So far, 15 crystals that contain barium have been calculated with MACE-MPA-0 in MACE 0.3.16, and their volume per atom, shear modulus and transverse speed of sound are listed in the table. As for the mean atomic mass, it is given by the formula rather than computed.

| crystal | volume per atom (Å³) | shear modulus (GPa) | mean atomic mass (u) | transverse speed of sound (km/s) |
|---|---|---|---|---|
| BaSrTiNbO6 (F-43m) | 13.38 | 89 | 46.2 | 3.9 |
| BaCaTa2O6 (Fm-3m) | 13.55 | 68 | 63.5 | 3.0 |
| BaCaNb2O6 (Fm-3m) | 13.73 | 69 | 45.9 | 3.5 |
| BaSr2Nb3O9 (P4/mmm) | 13.81 | 74 | 49.0 | 3.5 |
| BaSrZrRuO6 (Pmmm) | 14.10 | 68 | 51.3 | 3.3 |
| BaSn2PbO6 (P4/mmm) | 14.33 | 79 | 67.8 | 3.2 |
| Ba2SrSn3O9 (Cmmm) | 14.39 | 83 | 57.5 | 3.5 |
| BaCo2SbAsO8 (R3) | 14.90 | 27 | 44.6 | 2.3 |
| BaZr2PbO6 (P4/mmm) | 15.17 | 77 | 62.3 | 3.4 |
| Ba2Cu3O5 (Cmmm) | 15.54 | 46 | 54.5 | 2.8 |
| BaNbPO2 (P4/mmm) | 17.63 | 50 | 58.6 | 3.0 |
| BaPd2P2 (I4/mmm) | 19.31 | 34 | 82.4 | 2.2 |
| BaSrPt10 (P6/mmm) | 19.58 | 62 | 181.3 | 2.0 |
| BaFeCoAs2 (I-4m2) | 19.77 | 34 | 80.4 | 2.2 |
| BaSr2Ca15 (C2/m) | 44.79 | 7 | 50.8 | 2.0 |

For shear modulus, the range runs from 7 GPa for BaSr2Ca15 up to 89 GPa for BaSrTiNbO6. As a rule, a higher shear modulus goes along with a higher transverse speed of sound in this table. Against this trend, BaSrPt10 has a higher shear modulus than BaCo2SbAsO8 (62 GPa and 27 GPa), but its transverse speed of sound of 2.0 km/s is lower than the 2.3 km/s of BaCo2SbAsO8. For the rest of the table the mean shear modulus is 34 GPa, whereas the 11 crystals that contain oxygen average 66 GPa.

Some of these crystals exist only on paper, and calculations like these do not tell whether all of them can be made.